# Calculated mean nearest-neighbour distance and density of crystals of space group R3m

For 15 crystals of space group R3m, we report the mean nearest-neighbour distance and density as obtained from calculations with PBEsol, run in SIESTA 5.4.2. No calculation is needed for the mean atomic mass, which is obtained from the composition given by the formula.

```
crystal,mean nearest-neighbour distance (Å),mean atomic mass (u),density (g/cm³)
Zr2WSiO8,1.78,43.53,2.774
MgAl2O4,1.88,20.32,3.535
Al2O3,1.87,20.39,3.693
Sr2ClF3,2.50,44.61,3.746
MgZnO2,1.98,30.42,4.228
AlFeAs2O6,1.88,32.87,4.540
MgCdTe2,2.81,97.98,4.734
LiBTe2,2.34,68.24,4.822
Co2Ni2RuSi10,2.31,41.14,5.172
AlGa3InSb5,2.68,95.98,5.237
Ga2O3,1.95,37.49,5.957
HfZnSb2,2.69,121.85,6.574
In2O3,2.14,55.53,6.741
TaZnSb2,2.64,122.46,7.026
Cu3Ag3Sn2,2.72,93.96,9.542
```

The density ranges from 2.774 g/cm³ for Zr2WSiO8 up to 9.542 g/cm³ for Cu3Ag3Sn2. The densities and mean atomic masses in the table broadly rise together, so that a crystal with a higher density usually also has a higher mean atomic mass. One departure from this trend is MgZnO2: its density of 4.228 g/cm³ is higher than that of Zr2WSiO8 (2.774 g/cm³), yet its mean atomic mass, 30.42 u, is lower than the 43.53 u of Zr2WSiO8. Although the atoms of Zr2WSiO8 are heavier on average than those of MgZnO2, Zr2WSiO8 has the lower density. Density is the mean atomic mass divided by the volume per atom, and the volume per atom of Zr2WSiO8, 26.056 Å³, is larger than the 11.948 Å³ of MgZnO2, which is enough to explain the result. A close match in density does not imply a close match in mean atomic mass, as the comparison of Co2Ni2RuSi10 and AlGa3InSb5 shows: their densities are 5.172 g/cm³ and 5.237 g/cm³, their mean atomic masses 41.14 u and 95.98 u. The density increases throughout the series Al2O3 3.693 g/cm³, Ga2O3 5.957 g/cm³, In2O3 6.741 g/cm³, in which only one element changes, going down its group.